# Calculated change in volume per atom and distance to the site's neighbours for cadmium-doped crystals

Below are change in volume per atom and distance to the site's neighbours of 13 cadmium-doped crystals. They come from GFN1-xTB calculations run in tblite 0.8.0.

```
crystal      crystal structure                                                                 defect  change in volume (%)  mean distance to neighbours (Å)
BAs                zinc blende                                             Cd-doped, cell of 54 atoms                  3.41                            2.341
Al3AsP2                   C222                                             Cd-doped, cell of 24 atoms                  2.55                            2.769
AlGaInP3                C222_1                                             Cd-doped, cell of 24 atoms                  2.29                            2.678
Al2Ga3InAs6               P3m1                                             Cd-doped, cell of 48 atoms                  0.95                            2.664
Al4As3P                   Pmm2                                             Cd-doped, cell of 32 atoms                  1.96                            2.681
Ag                    P6_3/mmc                                             Cd-doped, cell of 36 atoms                 −0.79                            2.987
GaP                   wurtzite  Cd-doped, −0.75% biaxial strain in the (0001) plane, cell of 36 atoms                  1.05                            2.570
GaAs                     I-4m2      Cd-doped, −3% biaxial strain in the (001) plane, cell of 32 atoms                  0.96                            2.617
GaAlAs2                  P-4m2                                             Cd-doped, cell of 32 atoms                  1.85                            2.679
AlGa2As3                P6_3mc                                             Cd-doped, cell of 36 atoms                  1.04                            2.685
Ti                         hcp                                             Cd-doped, cell of 36 atoms                 −3.08                            2.954
Al2Ga3As5                  R3m                                             Cd-doped, cell of 30 atoms                  1.16                            2.667
Cu2HgBr4                 I-42m                                             Cd-doped, cell of 35 atoms                 −0.89                            2.574
```

In these data, the distance to the site's neighbours does not follow the change in volume per atom in any clear way. The 8 crystals that contain arsenic have a mean change in volume per atom of 1.73 %. The others average −0.28 %.